**Crystals that contain titanium compared by minimum direct gaps**

The values in the following table, the minimum direct gaps of 13 crystals that contain titanium, were obtained from PBE calculations in ABINIT. The calculations use crystal structures that had already been relaxed with another method, PBEsol. Only the mean atomic mass is not a calculated result. It is obtained from the formula.

```
crystal                    minimum direct gap (eV)  mean atomic mass (u)
Ti3Si3N8 (Pm)                                  1.9                  24.3
TiO2 (P6_222)                                  3.6                  26.6
ZrTiO4 (P-4m2)                                 2.5                  33.8
Rb4TiPtBr12 (P-3m1)                            1.3                  85.8
Sr2TiO4 (I4/mmm)                               2.2                  41.0
TiO2 (fluorite)                                1.9                  26.6
SrTiO3 (cubic perovskite)                      2.3                  36.7
BaTiAl2O6 (I-42m)                              1.8                  33.5
ZrTiO4 (Cm)                                    3.3                  33.8
Rb4TiPtF12 (P-3m1)                             2.7                  45.2
BaTiO3 (Amm2)                                  2.5                  46.6
Sr2TiSnO6 (Pmm2)                               2.8                  43.8
Cs4HfTiCl12 (R-3m)                             2.4                  65.7
```

At 3.6 eV, the minimum direct gap of TiO2 (P6_222) is the largest in the table. At the other end stands Rb4TiPtBr12, whose minimum direct gap of 1.3 eV is the smallest. Sorting the crystals by minimum direct gap leaves their mean atomic mass without any recognisable pattern.